### Calculated distance to the site's neighbours and change in volume per atom of point defects in crystals that contain selenium

Calculated values of distance to the site's neighbours and change in volume per atom for 10 point defects in crystals that contain selenium follow. Method: PET-OMat-S+D3(BJ). Program: UPET 0.3.1.

```json
[
  {"crystal": "Cd2SeS", "crystal structure": "P3m1", "defect": "25% Cl", "mean distance to neighbours (Å)": 2.80, "change in volume (%)": 3.70},
  {"crystal": "HfSeS", "crystal structure": "P-3m1", "defect": "I-doped, cell of 24 atoms", "mean distance to neighbours (Å)": 2.92, "change in volume (%)": 2.61},
  {"crystal": "Sn4SeS7", "crystal structure": "R3m", "defect": "14.3% As", "mean distance to neighbours (Å)": 2.72, "change in volume (%)": 0.90},
  {"crystal": "Ga4TeSe3", "crystal structure": "P3m1", "defect": "Br-doped, cell of 48 atoms", "mean distance to neighbours (Å)": 2.70, "change in volume (%)": 0.77},
  {"crystal": "Mg6TeSeS4", "crystal structure": "P3m1", "defect": "P-doped, cell of 48 atoms", "mean distance to neighbours (Å)": 2.42, "change in volume (%)": 0.58},
  {"crystal": "MoSe2", "crystal structure": "P6_3/mmc", "defect": "Re-doped, cell of 24 atoms", "mean distance to neighbours (Å)": 2.52, "change in volume (%)": -0.16},
  {"crystal": "W2SeS3", "crystal structure": "P3m1", "defect": "8.33% V", "mean distance to neighbours (Å)": 2.41, "change in volume (%)": -0.50},
  {"crystal": "Ga2SeS", "crystal structure": "P-6m2", "defect": "Si-doped, cell of 32 atoms", "mean distance to neighbours (Å)": 2.38, "change in volume (%)": -0.82},
  {"crystal": "GaInSe2", "crystal structure": "P-3m1", "defect": "12.5% Fe, −1.2% biaxial strain in the (0001) plane", "mean distance to neighbours (Å)": 2.46, "change in volume (%)": -0.86},
  {"crystal": "Sb2Se3", "crystal structure": "Pnma", "defect": "12.5% Ti", "mean distance to neighbours (Å)": 2.69, "change in volume (%)": -5.87}
]
```

The change in volume per atom is largest for Cd2SeS with 25% Cl and smallest for Sb2Se3 with 12.5% Ti, at 3.70 % and −5.87 %. Distance to the site's neighbours and change in volume per atom tend to rise together: a larger distance to the site's neighbours mostly means a larger change in volume per atom. Against this, Sb2Se3 with 12.5% Ti has a larger distance to the site's neighbours than P-doped Mg6TeSeS4 (2.69 Å against 2.42 Å) but a smaller change in volume per atom (−5.87 % against 0.58 %). The distance to the site's neighbours of Br-doped Ga4TeSe3 (2.70 Å) nearly matches that of Sb2Se3 with 12.5% Ti (2.69 Å), while the change in volume per atom differs clearly, 0.77 % against −5.87 %.